We calculated the minimum direct gap and density of 10 crystals of four elements with LDA. The calculations were run in CP2K 2026.2, and the results are collected in the table below.

```
crystal	structure	minimum direct gap (eV)	density (g/cm³)
Al2GaIn3P6	P3m1	0.8	4.048
Al3GaInAs5	R3m	0.5	4.559
VGaSi2O8	I-4m2	1.5	4.602
Al2GaSb2As	Cm	1.0	4.691
Y2Al2GaN5	R3m	2.3	4.696
AlGa2BAs4	R3m	0.2	4.955
ScAlCu2O4	P2/m	2.0	5.000
AlInB2N4	P-4m2	2.0	5.184
AlGaInN3	P3m1	0.9	5.763
ScAlIn4N6	P3m1	0.8	6.004
```

No clear connection between the minimum direct gap and the density can be seen in these data.